The table lists 15 crystals of three elements together with their effective hole mass and effective electron mass, calculated with PBE+D3 in Quantum ESPRESSO. Structural relaxation preceded the calculations and was carried out with PBE. Mean atomic masses are included for reference. They are fixed by the formula and are not calculated quantities.

\begin{tabular}{lrrrr}
\hline
crystal & structure & mean atomic mass (u) & hole mass (mₑ) & electron mass (mₑ) \\
\hline
Zn2SeS & P3m1 & 60 & 0.319 & 0.134 \\
AlInP2 & P-4m2 & 51 & 0.242 & 0.150 \\
Al2SbAs & R3m & 63 & 0.177 & 0.084 \\
Zn4CdSe5 & I-4m2 & 77 & 0.203 & 0.080 \\
MgSiAs2 & Pna2\_1 & 51 & 0.273 & 0.389 \\
Ge2N2O & Cmc2\_1 & 38 & 1.519 & 0.314 \\
KBiO2 & R-3m & 70 & 2.201 & 0.353 \\
GaIn5P6 & P3m1 & 69 & 0.120 & 0.051 \\
Al2CS & R3m & 25 & 0.479 & 0.333 \\
Si4SnC5 & P3m1 & 29 & 0.600 & 0.333 \\
GaInP2 & P-4m2 & 62 & 0.143 & 0.066 \\
Si2CO6 & C2 & 18 & 2.712 & 0.533 \\
Al3InN4 & Pm & 31 & 0.685 & 0.241 \\
Zn4CdS5 & I-4m2 & 53 & 0.361 & 0.160 \\
MgZnSe2 & R3m & 62 & 0.321 & 0.129 \\
\hline
\end{tabular}

The effective electron mass ranges from 0.051 mₑ for GaIn5P6 to 0.533 mₑ for Si2CO6. Crystals with a larger effective electron mass tend to have a larger effective hole mass as well. The tendency does not hold for MgSiAs2 and Al3InN4. With an effective electron mass of 0.389 mₑ, MgSiAs2 exceeds Al3InN4 (0.241 mₑ), but the effective hole mass of MgSiAs2, 0.273 mₑ, is smaller than that of Al3InN4, 0.685 mₑ.